Films that contain lithium: band gap, electron affinity and ionisation energy

Here we have 6 films that contain lithium, and the table gives their band gap, electron affinity and ionisation energy as we calculate them with r2SCAN+D3(BJ) in GPAW. The geometry comes from another method: we relax each crystal structure with PBE before computing anything else.

```
crystal,crystal structure,film,band gap (eV),electron affinity (eV),ionisation energy (eV)
LiGaSe2(11-20),R3m,8.1 Å,1.7,4.3,6.04
LiBeAs(100),P4/nmm,9.4 Å,1.4,3.0,4.41
Li2InCuP2(001),–,"7 Å, Li at the surface",1.0,2.6,3.52
LiI(110),rock salt,8.5 Å,4.5,1.8,6.29
NaLiC2(100),Imm2,8.1 Å,4.0,0.8,4.85
Li2CO3(001),C2/c,5.8 Å,5.7,0.6,6.33
```

When the band gap goes up, the ionisation energy mostly goes up with it. One exception shows up with NaLiC2(100) and LiGaSe2(11-20): NaLiC2(100) has the larger band gap (4.0 eV against 1.7 eV), and still its ionisation energy is lower, 4.85 eV against 6.04 eV.